**Table of distance to the site's neighbours and change in volume per atom for point defects in crystals that contain rhodium**

The distance to the site's neighbours and change in volume per atom given here for 12 point defects in crystals that contain rhodium are calculated values, obtained with PET-OMat-S in UPET.

```
crystal	crystal structure	defect	mean distance to neighbours (Å)	change in volume (%)
Al4Ni3Rh	P4/mmm	Co-doped, cell of 32 atoms	2.481	-0.192
Rh2O3	R-3c	8.33% P	2.168	4.652
CrRh3	Cu3Au type	8.33% Pt	2.704	0.784
YRh2	cubic Laves	12.5% La	3.197	0.849
TiRh2W	P4/mmm	12.5% Mo	2.770	-0.097
InRh	CsCl type	6.25% Ni	2.778	-0.368
Co3Rh3Ru2	P3m1	8.33% Zn	2.652	-0.028
Al2CuRh	P4/mmm	25% Fe	2.525	-1.747
Al6CoRh3Ru2	Pmmm	16.7% Fe	2.572	-0.709
Li2GaRh	F-43m	Ir-doped, cell of 32 atoms	2.596	-0.027
Al3Rh2Ru	P4/mmm	In-doped, cell of 24 atoms	2.677	2.317
Zr2AlRh4Pb	R-3m	Ta-doped, cell of 32 atoms	2.660	-0.304
```

With 3.197 Å, the distance to the site's neighbours of YRh2 with 12.5% La is the largest in the table. That of Rh2O3 with 8.33% P, 2.168 Å, is the smallest. The change in volume per atom and the distance to the site's neighbours vary largely independently of each other in the table.